**Computed minimum direct gaps, crystals of four elements**

Scope: 17 crystals of four elements. Quantities: minimum direct gaps. Method: PW91, run in ABINIT. The geometries used here come from an earlier relaxation with PBE. Unlike the other columns, the mean atomic mass is fixed by the formula alone.

```json
[
  {"crystal": "CaNbAsO6", "structure": "P312", "mean atomic mass (u)": 33.8, "minimum direct gap (eV)": 2.470},
  {"crystal": "NbGeAsO6", "structure": "P312", "mean atomic mass (u)": 37.4, "minimum direct gap (eV)": 0.932},
  {"crystal": "CaSc2HfO6", "structure": "P4/mmm", "mean atomic mass (u)": 40.4, "minimum direct gap (eV)": 1.754},
  {"crystal": "Sr2TiSnO6", "structure": "P4/mmm", "mean atomic mass (u)": 43.8, "minimum direct gap (eV)": 2.343},
  {"crystal": "SrY2SnO6", "structure": "R32", "mean atomic mass (u)": 48.0, "minimum direct gap (eV)": 1.473},
  {"crystal": "ScGa2BiO6", "structure": "R3", "mean atomic mass (u)": 48.9, "minimum direct gap (eV)": 3.191},
  {"crystal": "BaSc2HfO6", "structure": "P4/mmm", "mean atomic mass (u)": 50.2, "minimum direct gap (eV)": 1.643},
  {"crystal": "ZrHf2TiO8", "structure": "Cmm2", "mean atomic mass (u)": 52.0, "minimum direct gap (eV)": 2.508},
  {"crystal": "Sr2ZnWO6", "structure": "P2_1/c", "mean atomic mass (u)": 52.0, "minimum direct gap (eV)": 3.308},
  {"crystal": "NbPbAsO6", "structure": "P312", "mean atomic mass (u)": 52.3, "minimum direct gap (eV)": 1.256},
  {"crystal": "YGa2BiO6", "structure": "R3", "mean atomic mass (u)": 53.3, "minimum direct gap (eV)": 3.165},
  {"crystal": "AlGaIn2P4", "structure": "P-42m", "mean atomic mass (u)": 56.3, "minimum direct gap (eV)": 1.119},
  {"crystal": "KTaSO2", "structure": "P4mm", "mean atomic mass (u)": 56.8, "minimum direct gap (eV)": 2.332},
  {"crystal": "TiSnPb2O6", "structure": "P4/mmm", "mean atomic mass (u)": 67.7, "minimum direct gap (eV)": 1.914},
  {"crystal": "ZnCdHgS3", "structure": "P3m1", "mean atomic mass (u)": 79.1, "minimum direct gap (eV)": 0.441},
  {"crystal": "InHgAsS3", "structure": "Cc", "mean atomic mass (u)": 81.1, "minimum direct gap (eV)": 0.952},
  {"crystal": "Cs4HBr2F", "structure": "Cmmm", "mean atomic mass (u)": 88.9, "minimum direct gap (eV)": 3.451}
]
```

Of all entries, Cs4HBr2F has the largest minimum direct gap (3.451 eV). The smallest belongs to ZnCdHgS3 (0.441 eV). No clear relation between the minimum direct gap and the mean atomic mass is apparent in these data. Mean minimum direct gap: 1.242 eV for the 3 crystals that contain sulfur, 2.180 eV for the rest.